# Survey of effective electron mass, effective hole mass and band gap in crystals of space group P3m1 that contain sulfur

This table collects the effective electron mass, effective hole mass and band gap of 8 crystals of space group P3m1 that contain sulfur. The values come from GLLB-SC calculations carried out in GPAW. The structures used here are those obtained by relaxation with PBE+D3(BJ).

```json
[
  {"crystal": "W4SeS7", "electron mass (mₑ)": 0.57, "hole mass (mₑ)": 0.8, "band gap (eV)": 1.17},
  {"crystal": "Sn2Se3S", "electron mass (mₑ)": 0.31, "hole mass (mₑ)": 0.8, "band gap (eV)": 1.18},
  {"crystal": "W2SeS3", "electron mass (mₑ)": 0.51, "hole mass (mₑ)": 0.7, "band gap (eV)": 1.29},
  {"crystal": "ZrSnSe3S", "electron mass (mₑ)": 0.42, "hole mass (mₑ)": 0.6, "band gap (eV)": 1.07},
  {"crystal": "MgPbSeS", "electron mass (mₑ)": 0.26, "hole mass (mₑ)": 0.5, "band gap (eV)": 0.89},
  {"crystal": "ZnPbSeS", "electron mass (mₑ)": 0.15, "hole mass (mₑ)": 0.4, "band gap (eV)": 0.59},
  {"crystal": "Hf3Se2S4", "electron mass (mₑ)": 0.58, "hole mass (mₑ)": 0.4, "band gap (eV)": 1.25},
  {"crystal": "Zr2Se3S", "electron mass (mₑ)": 0.50, "hole mass (mₑ)": 0.3, "band gap (eV)": 0.83}
]
```

Crystals with a larger band gap tend to have a larger effective electron mass as well. An exception is Sn2Se3S. With a larger band gap than Zr2Se3S (1.18 eV and 0.83 eV), it has the smaller effective electron mass (0.31 mₑ and 0.50 mₑ).

W4SeS7 and Sn2Se3S are close in band gap, at 1.17 eV and 1.18 eV, yet well apart in effective electron mass, at 0.57 mₑ and 0.31 mₑ. The largest effective electron mass in the table belongs to Hf3Se2S4 (0.58 mₑ), the smallest to ZnPbSeS (0.15 mₑ).